Calculated effective electron mass and volume per atom for crystals of space group C222_1

We calculated effective electron mass and volume per atom for 10 crystals of space group C222_1 with PBEsol in GPAW 26.7.0, and the results are collected in the table below.

```
crystal	electron mass (mₑ)	volume per atom (Å³)
SiCO4	0.571	10.2
Na2ZnSiO4	0.417	12.8
Na2ZnGeO4	0.359	13.6
Na2ZnSnO4	0.322	14.9
Na2ZnPbO4	0.287	15.6
Si2Ge3Sn	0.266	23.5
K4ZnSb2	0.194	37.7
Zn5TeSeS3	0.129	21.4
Zn3Te2Se	0.086	25.8
AlIn2As3	0.028	26.2
```

Sorting by volume per atom mostly sorts by effective electron mass in reverse: crystals with a larger volume per atom generally show a smaller effective electron mass. Compare K4ZnSb2 with Zn3Te2Se: K4ZnSb2 has the larger volume per atom, 37.7 Å³ against 25.8 Å³, and still its effective electron mass is larger, 0.194 mₑ against 0.086 mₑ. Averaged over the 5 crystals that contain oxygen, the volume per atom is 13.4 Å³. The others average 26.9 Å³. The volume per atom is largest for K4ZnSb2, at 37.7 Å³, and smallest for SiCO4, at 10.2 Å³. For Na2ZnSiO4 12.8 Å³, Na2ZnGeO4 13.6 Å³, Na2ZnSnO4 14.9 Å³, Na2ZnPbO4 15.6 Å³, with one element stepping down the periodic table, the volume per atom goes up at every step.